### Computed density, onset of strong absorption and volume per atom for crystals that contain lead

This table holds density, onset of strong absorption and volume per atom for 8 crystals that contain lead, all calculated in VASP at the HSE06 level.

```
crystal	structure	density (g/cm³)	onset of absorption above 10 per μm (eV)	volume per atom (Å³)
Ti2SnPbO6	I4mm	6.359	3.697	13.518
Ge3PbTe4	R3m	6.378	1.416	30.444
PbTe	NiAs type	7.909	1.932	35.147
ZrSnPb2O6	P4/mmm	8.598	4.688	13.912
MgPb2SeS2	I4/mmm	6.486	2.325	24.825
Ba3PbO4	Amm2	6.910	3.723	20.523
PbTiO3	P4mm	7.454	4.718	13.503
SiPb6O8	F-43m	7.630	4.096	20.301
```

Onset of strong absorption is highest for PbTiO3, at 4.718 eV, and lowest for Ge3PbTe4, at 1.416 eV. Onset of strong absorption and volume per atom tend to move in opposite directions: where onset of strong absorption is higher, volume per atom is usually smaller. The tendency does not hold for SiPb6O8 and Ti2SnPbO6. Despite a higher onset of strong absorption (4.096 eV against 3.697 eV), SiPb6O8 has a larger volume per atom, 20.301 Å³ against 13.518 Å³. Averaged over the 5 crystals that contain oxygen, onset of strong absorption is 4.184 eV. Over the remaining crystals it is 1.891 eV.